Below, the shear modulus and volume per atom are listed for 9 crystals that contain gold. These values were obtained from calculations with WC in SIESTA 5.4.2.

```
crystal        structure  shear modulus (GPa)  volume per atom (Å³)
Fe3Au         Cu3Au type                54.20                12.988
CuAu3         Cu3Au type                46.11                15.847
Al2Au       antifluorite                40.13                18.418
MnAu           CsCl type                39.58                16.032
AgAu              P4/mmm                38.97                16.863
AuSn           NiAs type                17.13                23.015
Al2CuAuSe4           I-4                15.81                23.132
Ga2Au       antifluorite                15.37                19.313
Cs2AuBiBr6        P4/mmm                 9.36                36.286
```

Where the volume per atom is larger, the shear modulus is mostly lower. This does not hold for Al2Au and MnAu. The volume per atom of Al2Au is larger (18.418 Å³ against 16.032 Å³), but its shear modulus is higher, at 40.13 GPa against 39.58 GPa.